For this exercise I calculated the volume per atom and density of 8 crystals with the rock-salt structure that contain tellurium with MS2, running VASP 6.6.1, and collected the results in the table below. I did not calculate the mean atomic mass. It comes directly from the chemical formula.

| crystal | volume per atom (Å³) | density (g/cm³) | mean atomic mass (u) |
|---|---|---|---|
| GeTe | 25.6 | 6.5 | 100 |
| HgTe | 26.9 | 10.1 | 164 |
| YbTe | 30.6 | 8.1 | 150 |
| SnTe | 31.0 | 6.6 | 123 |
| LaTe | 33.2 | 6.7 | 133 |
| PbTe | 33.6 | 8.3 | 167 |
| SrTe | 37.5 | 4.8 | 108 |
| BaTe | 43.5 | 5.1 | 132 |

The density ranges from 4.8 g/cm³ for SrTe up to 10.1 g/cm³ for HgTe. As a rule, where the mean atomic mass is higher, the density is higher too. Compare PbTe with HgTe: with mean atomic mass values of 167 u and 164 u, the mean atomic mass of PbTe is higher. Its density, however, is lower, at 8.3 g/cm³ against 10.1 g/cm³. Why is PbTe less dense than HgTe when its atoms are heavier? Each atom takes up more space, 33.6 Å³ against 26.9 Å³. Density is mean atomic mass over volume per atom, so the larger volume outweighs the extra mass.